**Data for point defects in crystals that contain sulfur: density of states near the Fermi level and maximum shift of a host atom**

Values of density of states near the Fermi level and maximum shift of a host atom are given for 13 point defects in crystals that contain sulfur. They were obtained from GFN1-xTB calculations run in tblite.

| crystal | crystal structure | defect | DOS within 0.4 eV of the Fermi level (states/eV per atom) | max. shift of a host atom (Å) |
|---|---|---|---|---|
| ZrWS4 | P-6m2 | W interstitial, cell of 25 atoms | 0.451 | 2.7 |
| NbMo3Se3S5 | P3m1 | Se-on-S antisite (site 3 of 5), cell of 36 atoms | 0.319 | 0.1 |
| NbMoS4 | R3m | S interstitial, cell of 25 atoms | 0.339 | 1.1 |
| NbW3S8 | Pmm2 | Nb-on-W antisite (site 3 of 3), cell of 24 atoms | 0.480 | 0.1 |
| ReW2MoS8 | Pmm2 | Mo interstitial, cell of 25 atoms | 0.368 | 1.4 |
| Pt3TeSe4S | Cm | S-on-Se antisite (site 2 of 4), cell of 27 atoms | 0.188 | 0.1 |
| NbWSeS3 | – | W vacancy, sheet, cell of 35 atoms | 0.544 | 0.4 |
| NbWS4 | – | Nb vacancy, sheet, cell of 35 atoms | 0.558 | 0.1 |
| NbWMo2S8 | P3m1 | Mo vacancy (site 2 of 2), cell of 35 atoms | 0.493 | 0.1 |
| ZrSeS | P6_3mc | Se interstitial, cell of 25 atoms | 0.566 | 1.1 |
| NbW2S6 | – | S vacancy (next to 2 Nb and 1 W), sheet, cell of 26 atoms | 0.446 | 0.2 |
| NbW2MoS8 | P-6m2 | W vacancy, cell of 35 atoms | 0.298 | 0.3 |
| Nb3S4 | P6_3/m | C interstitial, cell of 29 atoms | 0.733 | 0.7 |

No crystal in the table exceeds the C interstitial in Nb3S4 in density of states near the Fermi level (0.733 states/eV per atom), and none falls below the S-on-Se antisite in Pt3TeSe4S (0.188 states/eV per atom). Sorting by density of states near the Fermi level does not bring the values of maximum shift of a host atom into any recognizable order.

Within the table, the 5 crystals that contain molybdenum show a mean density of states near the Fermi level of 0.363 states/eV per atom, compared with 0.496 states/eV per atom for those that do not. The density of states near the Fermi level of the W interstitial in ZrWS4, 0.451 states/eV per atom, is close to that of the S vacancy in NbW2S6, 0.446 states/eV per atom. Their maximum shift of a host atom differs markedly, 2.7 Å against 0.2 Å.